This table gives the electron affinity, minimum direct gap and ionisation energy of 9 films that contain gallium. The values are results of calculations with WC in SIESTA 5.4.2. A prior relaxation with PBEsol provided the crystal structures.

| crystal | crystal structure | film | electron affinity (eV) | minimum direct gap (eV) | ionisation energy (eV) |
|---|---|---|---|---|---|
| Ga2InN3(100) | Cmc2_1 | 14.9 Å | 4.78 | 1.262 | 6.0 |
| AlGa4AsP4(11-20) | R3m | 5.8 Å | 5.00 | 0.435 | 5.3 |
| GaAlAs2(11-20) | P3m1 | 4.0 Å | 3.61 | 1.954 | 5.5 |
| Ga5SbAs4(11-20) | R3m | 6.1 Å | 4.72 | 0.342 | 4.9 |
| Al5GaN6(10-10) | P31m | 14.1 Å | 2.83 | 3.040 | 5.9 |
| GaAgAsBr(010) | Cc | 12.5 Å | 3.96 | 0.784 | 4.7 |
| Ga3AlAs4(11-20) | P3m1 | 8.0 Å | 3.79 | 1.696 | 5.2 |
| GaN(110) | zinc blende | 14.6 Å | 4.10 | 1.637 | 5.7 |
| AlGa2P2N(11-20) | P3m1 | 3.6 Å | 3.53 | 2.267 | 5.7 |

An inverse trend is visible. Crystals with a larger electron affinity mostly show a smaller minimum direct gap. Compare Ga2InN3(100) and Ga5SbAs4(11-20). The electron affinity of Ga2InN3(100) is larger, at 4.78 eV against 4.72 eV. Yet its minimum direct gap is larger: 1.262 eV against 0.342 eV. The mean minimum direct gap is 2.051 eV among the 4 crystals that contain nitrogen. It is 1.042 eV among all other entries. At the top of the range lies Al5GaN6(10-10), with a minimum direct gap of 3.040 eV. At the bottom lies Ga5SbAs4(11-20), with 0.342 eV.